Calculated mean nearest-neighbour distance, electron affinity and surface energy for films with (001) faces

The table below lists the mean nearest-neighbour distance, electron affinity and surface energy of 9 films with (001) faces. I calculated all values with PBE in CP2K 2026.2.

```
crystal      crystal structure    film  mean nearest-neighbour distance (Å)  electron affinity (eV)  surface energy (J/m²)
AlN(001)             rock salt   4.0 Å                                 2.03                   1.747                  1.334
HfO2(001)             I4_1/amd   7.8 Å                                 2.06                   2.155                  1.248
PbSe(001)            rock salt   6.2 Å                                 2.84                   3.310                  0.136
CaWO4(001)              I4_1/a  11.5 Å                                 1.90                   3.556                  0.441
HfSnO4(001)               P2/c   7.9 Å                                 2.06                   4.171                  1.192
TaNO(001)               P2_1/c   5.1 Å                                 1.91                   4.612                  1.355
RhO2(001)               rutile   6.2 Å                                 1.91                   5.503                  1.724
GeSnO4(001)               P2/c   5.1 Å                                 1.81                   5.801                  0.790
GeO2(001)             P4_2/mnm   5.8 Å                                 1.83                   6.194                  1.020
```

As a rule of thumb, the electron affinity and the mean nearest-neighbour distance pull in opposite directions here: where the electron affinity is larger, the mean nearest-neighbour distance tends to be smaller. The rule does not hold for PbSe(001) compared with AlN(001). Its electron affinity is larger (3.310 eV versus 1.747 eV), but its mean nearest-neighbour distance is larger (2.84 Å versus 2.03 Å). GeO2(001) has the largest electron affinity here (6.194 eV), while AlN(001) sits at the other end with 1.747 eV.